This table collects the mean nearest-neighbour distance and density of 16 crystals of space group Pa-3. The values come from PET-OMat-S calculations carried out in UPET 0.3.1. The column of mean atomic mass derives from composition alone.

| crystal | mean atomic mass (u) | mean nearest-neighbour distance (Å) | density (g/cm³) |
|---|---|---|---|
| SnSe2 | 92.2 | 2.78 | 5.848 |
| WTe2 | 146.3 | 2.76 | 9.603 |
| CoSb2 | 100.8 | 2.57 | 8.244 |
| CdSe2 | 90.1 | 2.55 | 5.803 |
| GaAs | 72.3 | 2.45 | 5.474 |
| CuSe2 | 73.8 | 2.44 | 6.317 |
| CoSe2 | 72.3 | 2.43 | 7.155 |
| NiAs2 | 69.5 | 2.40 | 7.140 |
| CoAs2 | 69.6 | 2.38 | 7.293 |
| SiP2 | 30.0 | 2.25 | 3.164 |
| IrO2 | 74.7 | 2.02 | 12.422 |
| HfV2O7 | 39.2 | 1.76 | 3.599 |
| MgO2 | 18.8 | 1.71 | 3.178 |
| GeN2 | 33.5 | 1.65 | 6.271 |
| AuHO2 | 57.5 | 1.47 | 9.820 |
| ScHO2 | 19.5 | 1.45 | 3.591 |

Crystals with a larger mean nearest-neighbour distance tend to have a higher mean atomic mass as well. The trend does not hold for NiAs2 against IrO2. Although NiAs2 has a larger mean nearest-neighbour distance, 2.40 Å compared with 2.02 Å, its mean atomic mass of 69.5 u is lower than the 74.7 u of IrO2. SnSe2 and WTe2 are close in mean nearest-neighbour distance, at 2.78 Å and 2.76 Å, yet well apart in mean atomic mass, at 92.2 u and 146.3 u.